This table gives 12 crystals that contain sulfur and their mean nearest-neighbour distance and band gap. All values come from PBE calculations run in GPAW. Measured band gaps are usually larger than those calculated with PBE.

```
crystal           mean nearest-neighbour distance (Å)  band gap (eV)
KBiS2 (R-3m)                                    2.957          1.415
CdPb2SeS2 (P3m1)                                2.899          0.668
AuSbS2 (R-3m)                                   2.748          0.000
Zn2TeS (P4/mmm)                                 2.735          0.000
Ca2ZrVS6 (P-3m1)                                2.503          0.000
Fe2TeS (P-6m2)                                  2.438          0.000
Cu2AuAsSe3S (Cm)                                2.380          0.000
Zn5HgS6 (P3m1)                                  2.370          0.911
Ni3Pb2S2 (R-3m)                                 2.369          0.000
Nb2AlCoS2 (Pm)                                  2.349          0.000
SiGeSn2S8 (C2)                                  2.233          1.650
Si3GeC2S2O2 (P1)                                1.813          2.289
```

Knowing the band gap of a crystal in this table says little about its mean nearest-neighbour distance. Of the crystals in the table, KBiS2 has the largest mean nearest-neighbour distance, at 2.957 Å. Si3GeC2S2O2 has the smallest, at 1.813 Å.